Table of calculated net spin moment per atom and surface energy: films that contain iron

We calculate the net spin moment per atom and surface energy of 17 films that contain iron with PBEsol, using VASP 6.6.1, and collect the values in the table below.

| crystal | crystal structure | film | net moment per atom (μB) | surface energy (J/m²) |
|---|---|---|---|---|
| FeSi(001) | P2_13 | 8.8 Å | 0.254 | 2.570 |
| MnFeGe4(100) | I422 | 8.8 Å | 0.474 | 1.711 |
| CsFe2As2(101) | I4/mmm | 10.8 Å | 0.482 | 0.909 |
| RbZrFeAs2(100) | I-4m2 | 4.2 Å | 0.600 | 0.827 |
| RbFe2As2(101) | I4/mmm | 7.2 Å | 0.633 | 0.970 |
| FeB(001) | Cmcm | 5.9 Å | 0.712 | 3.470 |
| FeTe(11-20) | NiAs type | 4.0 Å | 0.727 | 0.662 |
| Fe4B3(001) | C2/c | 3.7 Å | 0.970 | 3.809 |
| FeCoB(010) | Ima2 | 7.5 Å | 1.026 | 3.551 |
| CrFeTeSe(11-20) | P3m1 | 3.9 Å | 1.037 | 0.466 |
| MnFeTe2(10-10) | P-3m1 | 14.1 Å | 1.227 | 0.769 |
| FeNi2(001) | P2/m | 18.1 Å | 1.319 | 2.483 |
| Fe4CoPt5(110) | P4/mmm | 5.7 Å | 1.615 | 2.556 |
| Fe2Co4Ni(100) | C2/m | 5.0 Å | 1.844 | 2.906 |
| Fe2CoNi(100) | Pmma | 5.3 Å | 2.000 | 2.765 |
| MnFe2Co2(001) | C2/m | 4.4 Å | 2.098 | 2.921 |
| Fe2CoRh(110) | P4/mmm | 6.1 Å | 2.155 | 2.421 |

Fe2CoRh(110) has the largest net spin moment per atom in the table, at 2.155 μB, and FeSi(001) the smallest, at 0.254 μB. Across these crystals, knowing the net spin moment per atom tells little about the surface energy. For the 6 crystals that contain cobalt, the mean net spin moment per atom comes to 1.790 μB. The remaining crystals average 0.767 μB.